### Results for crystals of four elements: formation energy and band gap

Using GPAW, PBEsol+D3 calculations were carried out for 16 crystals of four elements. The table holds their calculated formation energy and band gap.

<table>
<tr><th>crystal</th><th>formation energy (eV/atom)</th><th>band gap (eV)</th></tr>
<tr><td>ZnAlGaSe4 (I-4)</td><td>-0.7163</td><td>1.902</td></tr>
<tr><td>SrCaSn2O6 (P4/mmm)</td><td>-2.2916</td><td>1.725</td></tr>
<tr><td>KAuSeO6 (P312)</td><td>-0.6363</td><td>1.488</td></tr>
<tr><td>BaCaSn2O6 (P4/mmm)</td><td>-2.2983</td><td>1.429</td></tr>
<tr><td>Al2Ga4As3P3 (P1)</td><td>-0.3842</td><td>1.272</td></tr>
<tr><td>AlIn2AsP2 (Imm2)</td><td>-0.3154</td><td>1.107</td></tr>
<tr><td>AlGaInP3 (P3m1)</td><td>-0.3649</td><td>0.923</td></tr>
<tr><td>AlGaInN3 (P3m1)</td><td>-0.6391</td><td>0.745</td></tr>
<tr><td>GaIn2AsP2 (Imm2)</td><td>-0.2592</td><td>0.611</td></tr>
<tr><td>Li4Mg4Bi3As (P-43m)</td><td>-0.5380</td><td>0.601</td></tr>
<tr><td>Li4Mg4BiAs3 (P-43m)</td><td>-0.6849</td><td>0.572</td></tr>
<tr><td>AlIn2Sb2As (I-4m2)</td><td>-0.1183</td><td>0.181</td></tr>
<tr><td>Si3Ge2PbC2 (P3m1)</td><td>0.5436</td><td>0.000</td></tr>
<tr><td>ZnBePb2As4 (I-42m)</td><td>-0.0009</td><td>0.000</td></tr>
<tr><td>Si3Ge2SnC2 (P3m1)</td><td>0.4049</td><td>0.000</td></tr>
<tr><td>AlGaInSb3 (P3m1)</td><td>-0.0773</td><td>0.000</td></tr>
</table>

Where the band gap was larger, the formation energy was usually lower. AlIn2AsP2 and Li4Mg4BiAs3 went against this tendency. AlIn2AsP2 had the larger band gap (1.107 eV against 0.572 eV), yet its formation energy (-0.3154 eV/atom) was higher than that of Li4Mg4BiAs3 (-0.6849 eV/atom). Likewise, Al2Ga4As3P3 showed the larger band gap (1.272 eV, compared with 0.745 eV for AlGaInN3), while its formation energy was higher (-0.3842 eV/atom, compared with -0.6391 eV/atom). The mean band gap was 1.547 eV for the 3 crystals that contain oxygen and 0.609 eV for all other entries.